## Crystals of two elements compared by mean nearest-neighbour distance, band gap and maximum zone-centre phonon frequency without LO shift

The mean nearest-neighbour distance, band gap and maximum zone-centre phonon frequency without LO shift of 8 crystals of two elements were calculated with r2SCAN+D3(BJ), using the unnamed code, and are collected in the table. The mean atomic mass column is obtained from the formula, not from the calculations.

| crystal | structure | mean nearest-neighbour distance (Å) | band gap (eV) | max. phonon at Γ, no LO shift (cm⁻¹) | mean atomic mass (u) |
|---|---|---|---|---|---|
| GeO2 | rutile | 1.8746 | 2.6 | 864.1 | 35 |
| SeO2 | Aea2 | 1.6239 | 1.7 | 928.4 | 37 |
| ZnS | P6_3mc | 2.3212 | 2.8 | 347.4 | 49 |
| VSe2 | P6_3/mmc | 2.4877 | 0.2 | 359.1 | 70 |
| GaSe | C2/m | 2.4359 | 1.7 | 313.4 | 74 |
| YBr | P-3m1 | 2.9066 | 0.0 | 226.7 | 84 |
| MgI2 | CdI2 type | 2.9205 | 4.1 | 264.4 | 93 |
| GaTe | C2/m | 2.5391 | 1.3 | 285.8 | 99 |

At 2.9205 Å, the mean nearest-neighbour distance of MgI2 is the largest in the table. That of SeO2, 1.6239 Å, is the smallest. Crystals with a higher maximum zone-centre phonon frequency without LO shift mostly have a smaller mean nearest-neighbour distance. The tendency does not hold for VSe2 and ZnS. Although VSe2 has the higher maximum zone-centre phonon frequency without LO shift of the two (359.1 cm⁻¹, 347.4 cm⁻¹), its mean nearest-neighbour distance of 2.4877 Å is larger than the 2.3212 Å of ZnS.